For 10 crystals of 5 elements I have computed the effective hole mass, band gap, volume per atom and effective electron mass with LDA, using the unnamed code. The results are collected in the table below.

```
crystal                 hole mass (mₑ)  band gap (eV)  volume per atom (Å³)  electron mass (mₑ)
Mg2CdHg2Te3S2 (Cm)                0.45           0.33                  28.6               0.073
Cs2Pb2I2BrCl3 (Pmmm)              0.12           1.09                  38.7               0.141
ScAlGaInO6 (Cm)                   2.24           2.57                  10.6               0.354
SrCaHf4Sn2O12 (I4/mmm)            1.11           2.78                  13.5               0.452
SrCaZr4Sn2O12 (I4/mmm)            1.16           2.69                  13.8               0.460
RbLiTaNbO6 (R3m)                  1.56           2.39                  12.4               0.676
LaZrAlPbO6 (F-43m)                0.82           3.05                  12.0               0.678
NbAlSiGeO8 (I-4m2)                2.27           3.43                   9.9               1.543
ScNbSiGeO8 (I-4m2)                3.12           3.23                  10.5               2.095
LaNbSiGeO8 (I-4m2)                1.18           2.56                  11.9               2.557
```

There is a tendency, though not a strict one, for the volume per atom to decrease as the effective hole mass increases. A counterexample: SrCaZr4Sn2O12 (effective hole mass 1.16 mₑ, volume per atom 13.8 Å³) and LaZrAlPbO6 (effective hole mass 0.82 mₑ, volume per atom 12.0 Å³). The effective hole mass of SrCaZr4Sn2O12 is larger, yet its volume per atom is larger. The mean volume per atom is 11.2 Å³ for the 4 crystals that contain niobium and 19.5 Å³ for all the others.

As is common with LDA, the calculated band gaps are usually smaller than those found in measurements. These results do not tell us which of the crystals can be made in practice. Several of them exist only as calculated structures.